Using SevenNet-l3i5 in SevenNet, the density and volume per atom were calculated for 16 crystals that contain nitrogen, and these values make up the table below.

```
crystal            density (g/cm³)  volume per atom (Å³)
BC2N (Pmm2)                  3.419                 5.929
HfV2CN2 (P3m1)               8.995                 9.857
MoN (WC type)                8.874                10.288
Nb2AlN3 (P-6m2)              6.805                10.363
Nb3VN4 (P-6m2)               7.649                10.466
Al2GaN3 (P6_3mc)             4.175                10.984
NbN (NiAs type)              8.007                11.087
HfTa2Nb2N5 (I4mm)           11.835                11.172
Zr2HfTi2N5 (R-3m)            7.824                11.178
Y2AlIn2N5 (Imm2)             6.449                12.989
Hf3Si3N8 (P-6)               6.295                13.787
YAlInN3 (P2_1)               5.175                14.585
Y2AlGaN4 (Pm)                4.614                14.870
ZrHfN (P-42_1m)              9.839                15.961
ZrHfN (Cmmm)                 9.836                15.967
AlGa4As4N (I-4m2)            4.946                20.802
```

For these crystals, the volume per atom and the density vary without any clear connection to each other. Density can be calculated by dividing the mean atomic mass by the volume per atom. If the mass is given in u and the volume in Å³, a factor of 1.6605 converts the quotient to g/cm³. If the table is split into the 3 crystals that contain gallium and the others, the mean density is 4.578 g/cm³ for the first group and 7.769 g/cm³ for the second. Of all the crystals in the table, HfTa2Nb2N5 has the highest density at 11.835 g/cm³, while BC2N has the lowest density at 3.419 g/cm³.

However, such calculations say nothing about whether all of these crystals can be made, and some exist only as theoretical structures.